For 11 crystals of space group R-3m, we calculated the volume per atom, formation energy, effective electron mass and band gap with r2SCAN, using VASP, and gathered the results in the table.

| crystal | volume per atom (Å³) | formation energy (eV/atom) | electron mass (mₑ) | band gap (eV) |
|---|---|---|---|---|
| La4Hf3TiO14 | 13.8 | -3.87 | 2.4 | 3.76 |
| Y4Hf3SnO14 | 12.9 | -3.68 | 0.7 | 4.21 |
| SrCaO2 | 15.5 | -3.10 | 0.5 | 3.87 |
| Sc4CuAg3O8 | 13.6 | -2.54 | 0.6 | 2.30 |
| YSc4N5 | 12.1 | -2.14 | 0.2 | 0.34 |
| CsMgBr3 | 32.5 | -2.00 | 0.4 | 4.50 |
| KGaO2 | 12.1 | -1.93 | 0.3 | 3.99 |
| Li4BrN | 13.5 | -0.96 | 0.4 | 2.19 |
| B6O | 7.3 | -0.76 | 0.3 | 2.10 |
| CuBiCl4 | 24.0 | -0.73 | 1.0 | 0.85 |
| B6Bi | 10.8 | 0.16 | 0.2 | 1.00 |

- There is a clear tendency here for a larger effective electron mass to come with a larger volume per atom.
- The trend does not hold for Y4Hf3SnO14 and CsMgBr3. With 0.7 mₑ against 0.4 mₑ, Y4Hf3SnO14 is the one whose effective electron mass is larger, but its volume per atom is smaller (12.9 Å³ against 32.5 Å³).
- A further case involves B6O and YSc4N5: although B6O has the larger effective electron mass, 0.3 mₑ to the 0.2 mₑ of YSc4N5, the volume per atom of B6O is smaller, 7.3 Å³ against 12.1 Å³.